Computed values of density and mean nearest-neighbour distance for crystals that contain lead

The following table contains calculated density and mean nearest-neighbour distance for 12 crystals that contain lead. The calculations used MACE-MPA-0 as implemented in MACE. Unlike the other columns, the mean atomic mass is obtained directly from the formula and not from the calculations.

| crystal | density (g/cm³) | mean atomic mass (u) | mean nearest-neighbour distance (Å) |
|---|---|---|---|
| HgOs4Pb (P-6m2) | 19.406 | 195 | 2.6292 |
| Cd2Pb3Te4Se (R-3m) | 7.553 | 144 | 3.1121 |
| GaPb (I-4m2) | 8.618 | 138 | 2.9784 |
| ZnPb2Te2S (P3m1) | 5.930 | 128 | 2.8083 |
| SnPb2Se2S (P3m1) | 7.042 | 121 | 3.0231 |
| InPbSe2 (P4/mmm) | 7.081 | 120 | 3.0395 |
| ZrSi3Ge5Pb (Imm2) | 5.004 | 75 | 2.4761 |
| Ag2PdPbO4 (I-4m2) | 8.678 | 74 | 2.2158 |
| HfTi2Pb3O9 (P4mm) | 7.984 | 69 | 2.0374 |
| PbZrO3 (P4mm) | 7.573 | 69 | 2.1596 |
| ScPb2PS6 (Fm-3m) | 5.265 | 68 | 2.5013 |
| Ba2TiPbO6 (P4/mmm) | 7.043 | 63 | 2.2025 |

Cd2Pb3Te4Se has the largest mean nearest-neighbour distance in the table, 3.1121 Å. The smallest value, 2.0374 Å, belongs to HfTi2Pb3O9. In general, the mean nearest-neighbour distance is larger where the mean atomic mass is higher. HgOs4Pb departs from this tendency: its mean atomic mass is higher than that of InPbSe2 (195 u against 120 u), yet its mean nearest-neighbour distance is smaller (2.6292 Å against 3.0395 Å). It cannot be inferred from these calculations that all of the crystals are obtainable in practice, and some have so far been proposed only theoretically.